For 9 crystals that contain molybdenum, the table gives the volume per atom and density. These are calculated values, obtained with LDA in VASP. Unlike the other columns, the mean atomic mass comes from the formula alone and needs no calculation.

| crystal | structure | volume per atom (Å³) | density (g/cm³) | mean atomic mass (u) |
|---|---|---|---|---|
| MoSnTeS3 | P3m1 | 20.81 | 5.830 | 73.1 |
| Ba2CaMoO6 | I4/m | 14.07 | 5.979 | 50.7 |
| WMo2Si6 | C222 | 13.13 | 7.647 | 60.5 |
| ZrMoN2 | P-6m2 | 10.55 | 8.469 | 53.8 |
| Nb5Mo3 | R32 | 16.86 | 9.261 | 94.0 |
| CrWMo6N8 | Pm | 9.48 | 10.115 | 57.7 |
| TaNbMoC3 | I4mm | 10.59 | 10.603 | 67.6 |
| RuMo7 | Im-3m | 14.87 | 10.786 | 96.6 |
| TaWMoAs3 | Amm2 | 16.08 | 11.802 | 114.3 |

There is a general tendency for a higher mean atomic mass to go with a larger volume per atom. Do not expect it to hold for every pair. The trend does not hold for CrWMo6N8 compared with Ba2CaMoO6. Although CrWMo6N8 has the higher mean atomic mass, 57.7 u against 50.7 u, its volume per atom of 9.48 Å³ is smaller than the 14.07 Å³ of Ba2CaMoO6. Of all entries, MoSnTeS3 has the largest volume per atom (20.81 Å³) and CrWMo6N8 has the smallest volume per atom (9.48 Å³).